Below you'll find the volume per atom, lattice parameter c and band gap of 6 crystals of space group P4bm. Everything was calculated in CP2K at the PBE level.

| crystal | volume per atom (Å³) | c (Å) | band gap (eV) |
|---|---|---|---|
| Y3Ge6N11 | 14.0 | 5.179 | 2.60 |
| Y3Si6N11 | 12.1 | 4.887 | 3.07 |
| Sr2Si2GeO8 | 13.8 | 5.213 | 3.31 |
| Sr2TiSi2O8 | 14.2 | 5.117 | 3.93 |
| Sr2ZrSi2O8 | 15.0 | 5.104 | 3.99 |
| Sr2HfSi2O8 | 14.7 | 5.085 | 4.03 |

Sr2HfSi2O8 has the largest band gap here, 4.03 eV. At the other end is Y3Ge6N11, with 2.60 eV. In most cases, a crystal with a larger volume per atom also has a larger band gap. It doesn't hold for Y3Ge6N11 compared with Y3Si6N11. Its volume per atom is larger (14.0 Å³ against 12.1 Å³), yet its band gap, at 2.60 eV, is smaller than that of Y3Si6N11, at 3.07 eV.